We calculate the net spin moment per atom and band gap on the k-point mesh of 17 crystals that contain manganese. We use r2SCAN and run the calculations in VASP. The table below shows the results. All structures are first relaxed with PBE+U. Only then do we compute the values. Gaps under 0.1 eV are given as zero.

| crystal | net moment per atom (μB) | gap on the k-point mesh (eV) |
|---|---|---|
| Sr2MnNiO5 (Ima2) | 0.56 | 0.00 |
| BaLuMn2O6 (Cmmm) | 0.70 | 0.00 |
| Rb3VMn2O8 (P-3m1) | 0.43 | 0.00 |
| Ba3Mn2MoO9 (P6_3/mmc) | 0.53 | 0.00 |
| V4Mn3CdO12 (C2/m) | 0.24 | 0.00 |
| MnTeO3F (P2_1/c) | 0.67 | 0.53 |
| MnCdAgF6 (C2/c) | 0.45 | 0.79 |
| K2MnNiF7 (Imma) | 0.18 | 0.82 |
| CsRb2MnF6 (P-1) | 0.40 | 0.98 |
| NaMnTl2O3 (P4_2/mnm) | 0.00 | 1.03 |
| K6Mn2O7 (P2_1/c) | 0.00 | 1.08 |
| MnSeO4 (Pnma) | 0.00 | 1.53 |
| Ba4ZrMn3O12 (R-3m) | 0.15 | 2.36 |
| RbMnF5 (Pmc2_1) | 0.43 | 2.46 |
| KNa2Mn2F7 (I4/mmm) | 0.00 | 2.85 |
| Rb2MnC2O6 (Fdd2) | 0.00 | 3.29 |
| Ca2MnGaF9 (P2_1) | 0.39 | 3.36 |

The table shows a trend. The band gap on the k-point mesh is usually smaller in crystals whose net spin moment per atom is larger. NaMnTl2O3 has a net spin moment per atom of 0.00 μB and a band gap on the k-point mesh of 1.03 eV. Ca2MnGaF9 has a larger net spin moment per atom, 0.39 μB. Its band gap on the k-point mesh, 3.36 eV, is nonetheless larger. This pair goes against the trend. We see the same break with RbMnF5 and K2MnNiF7. For RbMnF5, the net spin moment per atom is 0.43 μB and the band gap on the k-point mesh is 2.46 eV. For K2MnNiF7, the net spin moment per atom is 0.18 μB and the band gap on the k-point mesh is 0.82 eV. So RbMnF5 has the larger net spin moment per atom, yet its band gap on the k-point mesh is larger. The mean net spin moment per atom is 0.06 μB for the 3 crystals that contain potassium and 0.35 μB for all others.